We consider 11 crystals of three elements. Their transverse speed of sound, longitudinal speed of sound, Poisson's ratio and mean nearest-neighbour distance were calculated at the PBE level with the unnamed code and are listed in the table.

```
crystal	transverse speed of sound (km/s)	longitudinal speed of sound (km/s)	Poisson's ratio	mean nearest-neighbour distance (Å)
Sc4C3N (Pm-3m)	4.85	8.6	0.27	2.32
TaNb2N3 (Cm)	4.81	7.9	0.20	2.22
NaMnO2 (C2/m)	3.70	6.2	0.23	2.04
Ta3NbP4 (C2)	3.50	6.0	0.25	2.53
Ga5InP6 (Cm)	3.35	5.7	0.24	2.39
AlIn5N6 (P31m)	3.12	5.8	0.30	2.06
MgZn2O3 (P3m1)	3.06	6.3	0.34	2.00
TiCo2Sn (Heusler)	3.05	5.7	0.30	2.64
TiNbMo2 (Imm2)	2.81	5.8	0.34	2.72
HfVSi2 (Pmmm)	2.71	5.3	0.32	2.63
W2MoSn6 (C222)	2.51	4.5	0.27	2.92
```

Crystals with a higher longitudinal speed of sound tend to have a smaller mean nearest-neighbour distance, although the trend is not strict. An example that departs from the trend is Sc4C3N. Its longitudinal speed of sound of 8.6 km/s lies above the 6.2 km/s of NaMnO2, yet its mean nearest-neighbour distance is larger: 2.32 Å against 2.04 Å. Of all entries, W2MoSn6 shows the largest mean nearest-neighbour distance and MgZn2O3 the smallest, at 2.92 Å and 2.00 Å respectively.